# Crystals of space group I4/mmm: Debye temperature and longitudinal speed of sound

Calculations with PET-MAD-S 1.6 in UPET gave Debye temperature and longitudinal speed of sound for 13 crystals of space group I4/mmm. The results are listed below.

```
crystal    elastic Debye temperature (K)  longitudinal speed of sound (km/s)
Li2InPb                            180.1                                 2.9
BaRh2Sb2                           186.7                                 3.2
K2Na3Br5                           202.9                                 3.3
YSc2InAs4                          316.6                                 4.9
Ti3Pd2                             343.0                                 5.1
Mg4PbS5                            409.2                                 5.8
YSc2InP4                           409.6                                 6.1
Hf4TaN5                            413.3                                 5.2
YFe2Si2                            482.7                                 6.3
Y2Sc2InN5                          644.6                                 7.6
YSc2InN4                           652.9                                 7.7
Zr3Nb2C5                           695.8                                 8.1
Ti2NbCN2                           775.2                                 8.7
```

Sorted by Debye temperature, the crystals show a mostly rising longitudinal speed of sound. A crystal with a higher Debye temperature usually has a higher longitudinal speed of sound. Hf4TaN5 does not follow this. Its Debye temperature is higher than that of Mg4PbS5, 413.3 K against 409.2 K. Yet its longitudinal speed of sound is lower: 5.2 km/s against 5.8 km/s. Going down the group, the longitudinal speed of sound falls steadily: YSc2InN4 7.7 km/s, YSc2InP4 6.1 km/s, YSc2InAs4 4.9 km/s. The longitudinal speed of sound is highest for Ti2NbCN2 (8.7 km/s) and lowest for Li2InPb (2.9 km/s). For the 4 crystals that contain nitrogen, the longitudinal speed of sound averages 7.3 km/s. For the remaining crystals it averages 5.1 km/s.